Below are 11 silicon-doped crystals that contain oxygen with their change in volume per atom, distance to the site's neighbours and gap between filled and empty levels. All values come from r2SCAN+D3(BJ)-ATM calculations run in the unnamed code.

```
crystal    crystal structure                      defect  change in volume (%)  mean distance to neighbours (Å)  gap between filled and empty levels (eV)
Na3InP2O8               C2/m  Si-doped, cell of 56 atoms                   0.7                           1.6244                                      0.62
ZnGeO3                  Pnma  Si-doped, cell of 40 atoms                  −1.4                           1.8181                                      2.99
Sc2Ge2O7                C2/m  Si-doped, cell of 33 atoms                  −1.5                           1.6341                                      5.09
In2Ge2O7                C2/m  Si-doped, cell of 33 atoms                  −1.6                           1.6341                                      2.96
Ba3BPO3             P6_3/mmc  Si-doped, cell of 48 atoms                   0.4                           3.4700                                      0.00
La2MgGeO6                R-3  Si-doped, cell of 40 atoms                  −1.4                           1.8052                                      4.79
Y2O3                    Ia-3  Si-doped, cell of 40 atoms                   2.3                           2.5068                                      1.74
CaO                rock salt  Si-doped, cell of 32 atoms                   6.1                           2.6487                                      0.00
Ba2In2O5                Ima2  Si-doped, cell of 36 atoms                  −3.0                           1.9853                                      0.00
NbInO4                  P2/c  Si-doped, cell of 24 atoms                  −5.8                           1.8523                                      0.11
Ba3SnO                 Pm-3m  Si-doped, cell of 35 atoms                  −0.8                           3.8031                                      0.00
```

Si-doped ZnGeO3 and Si-doped NbInO4 are almost equal in distance to the site's neighbours, 1.8181 Å and 1.8523 Å, while the gap between filled and empty levels is 2.99 eV for Si-doped ZnGeO3 and 0.11 eV for Si-doped NbInO4. Sorting by distance to the site's neighbours roughly reverses the order by gap between filled and empty levels: a larger distance to the site's neighbours mostly goes with a smaller gap between filled and empty levels.

Si-doped ZnGeO3 goes against this tendency. Its distance to the site's neighbours is larger than that of Si-doped Na3InP2O8 (1.8181 Å against 1.6244 Å), yet its gap between filled and empty levels is larger (2.99 eV against 0.62 eV). A further case is Si-doped Y2O3 against Si-doped NbInO4: distance to the site's neighbours of 2.5068 Å for Si-doped Y2O3 and 1.8523 Å for Si-doped NbInO4, so Si-doped Y2O3 has the larger distance to the site's neighbours, whereas the gap between filled and empty levels of Si-doped Y2O3 is larger (1.74 eV against 0.11 eV). Crystals that contain germanium (4 of them) average 3.96 eV in gap between filled and empty levels, compared with 0.35 eV for the remaining entries.